## Point defects in crystals that contain aluminium and their substitution energy and density of states near the Fermi level

For 9 point defects in crystals that contain aluminium, the substitution energy and density of states near the Fermi level were obtained from PBE calculations carried out with GPAW, and the results are collected in the following table.

| crystal | crystal structure | defect | substitution energy (eV) | DOS within 0.4 eV of the Fermi level (states/eV per atom) |
|---|---|---|---|---|
| AlCu3 | Cu3Au type | Cd-doped, cell of 32 atoms | 0.9 | 0.296 |
| Ta2NbAl9 | Fmmm | W-doped, cell of 36 atoms | 0.8 | 0.197 |
| Al2PN | C222 | Se-doped, +0.8% biaxial strain in the (110) plane, cell of 32 atoms | -0.4 | 0.061 |
| AlMo3 | Pm-3n | Ag-doped, cell of 32 atoms | 2.5 | 0.486 |
| BaCaAl8 | Cmmm | K-doped, cell of 40 atoms | 1.3 | 0.285 |
| TiTaAl6 | P4/mmm | Sc-doped, +1% biaxial strain in the (001) plane, cell of 32 atoms | 0.2 | 0.332 |
| ZnAl | R-3m | Si-doped, cell of 32 atoms | 0.6 | 0.341 |
| AlCu | R-3m | Ir-doped, cell of 32 atoms | -1.0 | 0.333 |
| Hf4AlInC2 | P-6m2 | Cd-doped, cell of 32 atoms | 0.6 | 0.337 |

The density of states near the Fermi level and the substitution energy show no evident connection across these crystals.

The defects are neutral, and their energies refer to atoms exchanged with the pure elements.